**Films with (11-20) faces that contain antimony: mean nearest-neighbour distance, surface energy and minimum direct gap**

Each row is one of 8 films with (11-20) faces that contain antimony. The columns hold mean nearest-neighbour distance, surface energy and minimum direct gap. The values come from PBEsol calculations run in SIESTA 5.4.2.

```
crystal            crystal structure    film  mean nearest-neighbour distance (Å)  surface energy (J/m²)  minimum direct gap (eV)
In2SbP(11-20)                    R3m   4.4 Å                               2.5922                  0.426                    1.690
GaInBiSb(11-20)                  R3m   4.5 Å                               2.7188                  0.351                    1.267
InSb(11-20)                 wurtzite   7.0 Å                               2.8313                  0.433                    1.157
GaInSb2(11-20)                  P3m1   6.7 Å                               2.7065                  0.449                    0.957
SrCuSb(11-20)               P6_3/mmc   8.9 Å                               2.7572                  1.008                    0.929
CaZn2SbAs(11-20)                P3m1   6.4 Å                               2.6223                  0.719                    0.858
InAlSb2(11-20)                   R3m  11.1 Å                               2.7107                  0.540                    0.783
Ga2InSbAs2(11-20)               P3m1   6.4 Å                               2.5484                  0.523                    0.440
```

Crystals with a larger minimum direct gap mostly have a lower surface energy. Compare SrCuSb(11-20) with Ga2InSbAs2(11-20). The minimum direct gap of SrCuSb(11-20), 0.929 eV, is larger than the 0.440 eV of Ga2InSbAs2(11-20). The surface energy of SrCuSb(11-20), 1.008 J/m², is higher than the 0.523 J/m² of Ga2InSbAs2(11-20). This goes against the tendency. The minimum direct gap ranges from 0.440 eV for Ga2InSbAs2(11-20) to 1.690 eV for In2SbP(11-20).